# Volumes per atom for a set of crystals of space group P4_2/mmc

The volumes per atom shown below were computed for 6 crystals of space group P4_2/mmc using PBEsol in the unnamed code. The mean atomic mass simply reflects the formula of each crystal and is not a calculated result.

```json
[
  {"crystal": "ZrH", "volume per atom (Å³)": 12.70, "mean atomic mass (u)": 46},
  {"crystal": "PtS", "volume per atom (Å³)": 18.32, "mean atomic mass (u)": 114},
  {"crystal": "TaO2F", "volume per atom (Å³)": 14.98, "mean atomic mass (u)": 58},
  {"crystal": "YB2C2", "volume per atom (Å³)": 10.10, "mean atomic mass (u)": 27},
  {"crystal": "TiH", "volume per atom (Å³)": 9.67, "mean atomic mass (u)": 24},
  {"crystal": "CuO", "volume per atom (Å³)": 10.67, "mean atomic mass (u)": 40}
]
```

Of all entries, PtS shows the largest volume per atom and TiH the smallest. Each crystal holds the same place in the ranking by mean atomic mass as in the ranking by volume per atom.